The table lists the density, density of states near the Fermi level and volume per atom of 14 crystals with the bcc structure. We calculate all values with r2SCAN in VASP.

| crystal | density (g/cm³) | DOS within 0.2 eV of the Fermi level (states/eV per atom) | volume per atom (Å³) |
|---|---|---|---|
| Au | 18.6 | 0.3 | 17.6 |
| Cd | 8.5 | 0.4 | 22.1 |
| Ra | 5.2 | 1.1 | 72.4 |
| Rh | 12.0 | 1.5 | 14.3 |
| Ga | 6.4 | 0.4 | 18.1 |
| Ag | 10.3 | 0.3 | 17.4 |
| Th | 11.9 | 1.5 | 32.4 |
| Cs | 1.8 | 1.2 | 122.5 |
| K | 0.8 | 0.7 | 76.4 |
| In | 7.1 | 0.5 | 26.8 |
| Bi | 11.1 | 0.6 | 31.2 |
| Nb | 8.4 | 1.5 | 18.3 |
| Tc | 11.3 | 1.3 | 14.3 |
| Pd | 11.7 | 1.2 | 15.1 |

The volume per atom is almost the same for Au (17.6 Å³) and Ag (17.4 Å³). Their densities, 18.6 g/cm³ and 10.3 g/cm³, are clearly different. As a rule, the table shows a lower density for crystals whose volume per atom is larger. Compared with Ga, Th goes against the trend. It has a larger volume per atom, 32.4 Å³ instead of 18.1 Å³, and still its density of 11.9 g/cm³ is higher than the 6.4 g/cm³ of Ga.